## Calculated mean nearest-neighbour distance and effective hole mass for crystals that contain oxygen

Below are mean nearest-neighbour distance and effective hole mass of 7 crystals that contain oxygen. They come from AM05 calculations run in ABINIT.

| crystal | structure | mean nearest-neighbour distance (Å) | hole mass (mₑ) |
|---|---|---|---|
| SnO2 | rutile | 2.07 | 1.41 |
| SrMgO2 | P4/mmm | 2.39 | 1.04 |
| BaO2 | I4/mmm | 1.88 | 3.12 |
| BeO | wurtzite | 1.64 | 1.04 |
| BaO | rock salt | 2.77 | 1.00 |
| SrCaO2 | R-3m | 2.46 | 0.84 |
| SrO | rock salt | 2.57 | 0.84 |

Crystals with a larger effective hole mass mostly have a smaller mean nearest-neighbour distance. SnO2 and BeO go against the tendency. The effective hole mass is larger for SnO2, at 1.41 mₑ against 1.04 mₑ. Its mean nearest-neighbour distance is still larger, at 2.07 Å against 1.64 Å. For the 3 crystals that contain strontium, the mean effective hole mass is 0.91 mₑ. For the rest it is 1.64 mₑ.